We begin with a table of 12 crystals of space group P4/mmm and their volume per atom, density and formation energy. The values come from calculations with HSE06, carried out in the unnamed plane-wave code. The mean atomic mass follows from the formula alone, so it is not among the calculated results.

| crystal | volume per atom (Å³) | density (g/cm³) | mean atomic mass (u) | formation energy (eV/atom) |
|---|---|---|---|---|
| KSrZr2O6 | 14.3 | 4.69 | 40.5 | -2.8666 |
| SrYFe2O5 | 12.4 | 5.48 | 40.9 | -2.4618 |
| SrCaGe2O6 | 10.7 | 5.75 | 36.9 | -2.2583 |
| Ca2Ni2O5 | 10.9 | 4.68 | 30.8 | -1.7561 |
| NbAl5Rh4 | 13.8 | 7.71 | 63.9 | -1.1632 |
| Al4GaIr5 | 13.4 | 14.12 | 113.9 | -1.0421 |
| AlCuPd2 | 13.7 | 9.20 | 75.8 | -0.7634 |
| Al6Cu3PtRu2 | 13.4 | 7.73 | 62.5 | -0.6606 |
| Ti3Al2W | 16.0 | 6.60 | 63.6 | -0.3328 |
| ScZnAu6 | 17.5 | 15.32 | 161.5 | -0.3266 |
| Pt2B | 12.8 | 17.32 | 133.7 | -0.1928 |
| NbCo2Rh | 12.5 | 10.44 | 78.4 | -0.0015 |

The formation energy ranges from -2.8666 eV/atom for KSrZr2O6 to -0.0015 eV/atom for NbCo2Rh. There is a tendency in the table for the density to be higher where the formation energy is higher. We should not read too much into this tendency. For Ti3Al2W the formation energy is -0.3328 eV/atom and for Al4GaIr5 it is -1.0421 eV/atom, so Ti3Al2W has the higher formation energy. Its density, however, is lower, at 6.60 g/cm³ against 14.12 g/cm³. A further exception is Ca2Ni2O5 compared with SrYFe2O5: its formation energy is higher (-1.7561 eV/atom against -2.4618 eV/atom), yet its density is lower (4.68 g/cm³ against 5.48 g/cm³).